**Computed Debye temperature, Poisson's ratio and Fermi velocity across crystals that contain palladium**

This section collects Debye temperature, Poisson's ratio and Fermi velocity for 12 crystals that contain palladium. The values are results of PBEsol calculations carried out with VASP 6.6.1.

| crystal | elastic Debye temperature (K) | Poisson's ratio | mean Fermi velocity (×10⁵ m/s) |
|---|---|---|---|
| BaPdO2 (P4/mmm) | 379.1 | 0.2773 | 2.745 |
| CoNiPd2 (Pmm2) | 391.6 | 0.3298 | 2.906 |
| TiPd (P4/mmm) | 377.3 | 0.3325 | 3.923 |
| TaPd2 (Immm) | 332.3 | 0.3345 | 5.238 |
| Ag3Pd (P-6m2) | 264.0 | 0.3545 | 8.739 |
| AlGaNiPd (P4mm) | 358.6 | 0.3601 | 7.981 |
| PdPtSn2 (P-3m1) | 232.2 | 0.3649 | 8.976 |
| AuPdSnSb (P3m1) | 203.2 | 0.3708 | 8.661 |
| AuPd2Sn (P4/mmm) | 222.3 | 0.3952 | 4.453 |
| InAuPd2 (P3m1) | 186.7 | 0.4137 | 5.285 |
| PdPtSe2 (P-3m1) | 124.8 | 0.4652 | 4.744 |
| PdGe2 (fluorite) | 126.2 | 0.4687 | 8.764 |

The Debye temperature and the Poisson's ratio tend to move in opposite directions: a higher Debye temperature usually comes with a lower Poisson's ratio. Against this trend, CoNiPd2 has a higher Debye temperature than BaPdO2 (391.6 K versus 379.1 K), and still the Poisson's ratio of CoNiPd2 is higher: 0.3298 against 0.2773. Of all entries, BaPdO2 shows the lowest Poisson's ratio, 0.2773, and PdGe2 the highest, 0.4687.